The table holds calculated Poisson's ratio, elastic constant C33 and formation energy of 12 crystals of space group P4/mmm. Method: PET-MAD-S 1.6. Program: UPET.

| crystal | Poisson's ratio | C33 (GPa) | formation energy (eV/atom) |
|---|---|---|---|
| NaLiBr2 | 0.2474 | 49.5 | -1.8460 |
| MgPbS2 | 0.2763 | 135.5 | -1.0193 |
| TaNbC2 | 0.2602 | 574.8 | -0.7160 |
| ZrSiN2 | 0.2866 | 382.0 | -0.6778 |
| ZrMoC2 | 0.2879 | 542.7 | -0.4234 |
| SnPbTeS | 0.2879 | 110.5 | -0.4111 |
| LuIn2Ge | 0.3127 | 87.5 | -0.4001 |
| HfNbGe2 | 0.3297 | 351.3 | -0.3949 |
| RbCu4Te3 | 0.3901 | 49.5 | -0.3137 |
| TiAgRu2 | 0.3526 | 177.6 | -0.0478 |
| PtRhMo6 | 0.3818 | 255.2 | 0.0436 |
| SnPbB12 | 0.2836 | 388.3 | 0.1376 |

Crystals with a higher Poisson's ratio mostly have a higher formation energy as well. LuIn2Ge does not follow this. Its Poisson's ratio is higher than that of SnPbB12, 0.3127 against 0.2836. Yet its formation energy is lower: -0.4001 eV/atom against 0.1376 eV/atom. ZrSiN2 and SnPbB12 have nearly the same Poisson's ratio, 0.2866 and 0.2836. Their formation energy differs clearly: -0.6778 eV/atom against 0.1376 eV/atom. The formation energy is highest for SnPbB12 (0.1376 eV/atom) and lowest for NaLiBr2 (-1.8460 eV/atom).